### Crystals of space group I4/mmm and their density and density of states near the Fermi level

The calculations used PBE in SIESTA 5.4.2 and cover 20 crystals of space group I4/mmm. For each, the table gives the density and density of states near the Fermi level.

```
crystal   density (g/cm³)  DOS within 0.2 eV of the Fermi level (states/eV per atom)
HfAu2              16.950                                                      0.534
Cu2PtRh            13.007                                                      1.533
TaGa3               9.981                                                      0.215
Al3W2               9.498                                                      0.505
TaSi2               8.884                                                      0.280
Co                  8.814                                                      1.373
LaPd2Ge2            8.228                                                      0.548
Ti3Ru2              7.600                                                      0.511
LaRu2P2             7.476                                                      0.521
LaRu2Si2            7.302                                                      0.468
SrPd2As2            7.210                                                      0.405
Zn3Ge               6.971                                                      0.312
Al3Ru2              6.757                                                      0.264
SrCu2Ge2            6.277                                                      0.323
LaFe2Si2            6.238                                                      0.749
LaAl4               3.839                                                      0.499
Al6Co               3.493                                                      0.431
Na3In               2.525                                                      0.563
Nb2S5               2.374                                                      0.458
Si2P2O              2.258                                                      0.227
```

No consistent trend connects the density of states near the Fermi level with the density in this table.